Calculated electronic permittivity, density and volume per atom of crystals that contain bromine

Below, 7 crystals that contain bromine are listed together with their electronic permittivity, density and volume per atom. All values were obtained from calculations with PBEsol in the unnamed code.

\begin{tabular}{lrrr}
\hline
crystal & electronic relative permittivity & density (g/cm³) & volume per atom (Å³) \\
\hline
K2Li3TlI3Br3 (Cm) & 3.92 & 4.26 & 30.0 \\
MgBr2 (rutile) & 3.68 & 3.87 & 26.3 \\
K2Ag4IBrCl4 (Pm) & 3.53 & 4.10 & 29.0 \\
CsCaBr3 (P6\_3/mmc) & 3.05 & 3.77 & 36.3 \\
Bi2IBrO2 (Pmn2\_1) & 7.47 & 7.81 & 23.3 \\
CsBr (CsCl type) & 3.19 & 4.63 & 38.2 \\
K4IBr2Cl (I4/mmm) & 3.00 & 3.15 & 31.5 \\
\hline
\end{tabular}

A general tendency is observed for the volume per atom to fall as the electronic permittivity rises. An exception is formed by CsBr and K4IBr2Cl: CsBr has the higher electronic permittivity (3.19 against 3.00), yet its volume per atom is larger (38.2 Å³ against 31.5 Å³). The highest electronic permittivity in the table is found for Bi2IBrO2 (7.47), the lowest for K4IBr2Cl (3.00).